**Films that contain oxygen: ionisation energy and minimum direct gap**

The table below lists ionisation energy and minimum direct gap for 6 films that contain oxygen, calculated with revPBE+D3(BJ) in GPAW. All structures had been relaxed with PBEsol before these calculations.

| crystal | crystal structure | film | ionisation energy (eV) | minimum direct gap (eV) |
|---|---|---|---|---|
| GaInCu2O4(10-10) | P-3m1 | 8.2 Å | 4.774 | 0.8 |
| Bi2SeO2(101) | I4/mmm | 7.4 Å | 4.377 | 1.9 |
| Mg5Zn5Se6O4(11-20) | – | 10 Å, O at the surface | 5.234 | 1.9 |
| MgZnO2(010) | Pmmn | 6.4 Å | 5.025 | 2.3 |
| AlGaO3(10-11) | R-3 | 16.1 Å | 6.874 | 2.9 |
| SiGeO4(100) | P-42_1m | 4.3 Å | 8.523 | 3.3 |

Minimum direct gap generally follows ionisation energy: crystals whose ionisation energy is higher mostly have a larger minimum direct gap. Compare GaInCu2O4(10-10) and Bi2SeO2(101): GaInCu2O4(10-10) has the higher ionisation energy (4.774 eV, 4.377 eV), yet its minimum direct gap of 0.8 eV is smaller than that of Bi2SeO2(101), 1.9 eV.